We calculated the volume per atom, density and band gap for 9 crystals that contain tellurium and collected the results in the table below. The method was rVV10, and the program was the unnamed code. The column with the mean atomic mass was taken from the formulas, not from the calculations.

| crystal | structure | volume per atom (Å³) | density (g/cm³) | mean atomic mass (u) | band gap (eV) |
|---|---|---|---|---|---|
| TeH5C9ClO | P-1 | 11.970 | 2.4 | 17.2 | 0.78 |
| CdPbTe2 | P6_3mc | 37.533 | 6.4 | 143.7 | 0.60 |
| Ge3Sn3Te3SeS2 | Cm | 28.402 | 5.4 | 91.7 | 0.52 |
| GeSnTeSe | R3m | 29.272 | 5.6 | 99.5 | 0.48 |
| InBiTe2Se | R3m | 32.303 | 6.8 | 131.6 | 0.17 |
| VTe2 | Pa-3 | 26.388 | 6.4 | 102.0 | 0.00 |
| ZrMoTe4 | P2/m | 28.309 | 6.8 | 116.3 | 0.00 |
| Re2Sn2Te7Se | P3m1 | 28.883 | 7.6 | 131.8 | 0.00 |
| Mo4Te3Se3S2 | P3m1 | 22.389 | 6.6 | 89.0 | 0.00 |

The band gap and the density tended to move in opposite directions. Crystals whose band gap was larger mostly had a density that was lower. The trend did not hold for every pair. InBiTe2Se had the larger band gap (0.17 eV against 0.00 eV), yet its density (6.8 g/cm³) was higher than that of VTe2 (6.4 g/cm³).